### Films that contain lead compared by band gap, ionisation energy, mean nearest-neighbour distance and surface energy

The table lists band gap, ionisation energy, mean nearest-neighbour distance and surface energy for 13 films that contain lead, all computed with PBEsol in GPAW 26.7.0.

| crystal | crystal structure | film | band gap (eV) | ionisation energy (eV) | mean nearest-neighbour distance (Å) | surface energy (J/m²) |
|---|---|---|---|---|---|---|
| PbF2(010) | Pnma | 5.8 Å | 4.355 | 6.136 | 2.3654 | 0.34 |
| PbCO3(010) | Pnma | 5.2 Å | 3.799 | 6.668 | 1.5005 | 0.35 |
| CdPbO2(010) | P2_1/m | 8.0 Å | 2.082 | 5.201 | 2.1176 | 0.45 |
| BaPbS2(11-20) | R-3m | 8.7 Å | 1.922 | 3.992 | 2.7859 | 0.45 |
| Pb2O3(010) | Cmcm | 5.5 Å | 1.635 | 5.505 | 2.2048 | 0.35 |
| Pb2TeS(11-20) | R-3m | 4.4 Å | 1.463 | 4.851 | 2.7735 | 0.25 |
| Pb2TeSe(11-20) | R-3m | 4.4 Å | 1.235 | 4.756 | 2.8657 | 0.26 |
| SiGePbC(11-20) | P3m1 | 3.8 Å | 0.805 | 4.753 | 2.0224 | 0.75 |
| Pb3SeS2(10-10) | P-3m1 | 11.0 Å | 0.719 | 4.860 | 2.7640 | 0.45 |
| MgPbSeC(11-20) | R3m | 3.9 Å | 0.610 | 5.162 | 2.2220 | 0.46 |
| PbS(11-20) | NiAs type | 12.2 Å | 0.527 | 4.344 | 2.7846 | 0.37 |
| CdSnPbTe3(11-20) | P3m1 | 8.8 Å | 0.434 | 4.647 | 2.9004 | 0.27 |
| SnPbTe2(110) | P4/mmm | 9.5 Å | 0.224 | 4.091 | 3.0753 | 0.27 |

A larger mean nearest-neighbour distance usually goes with a lower ionisation energy. Compare PbF2(010) and SiGePbC(11-20): the mean nearest-neighbour distance of PbF2(010) is larger (2.3654 Å against 2.0224 Å), while its ionisation energy is higher (6.136 eV against 4.753 eV). Mean ionisation energy: 5.791 eV for the 3 crystals that contain oxygen, 4.759 eV for the others.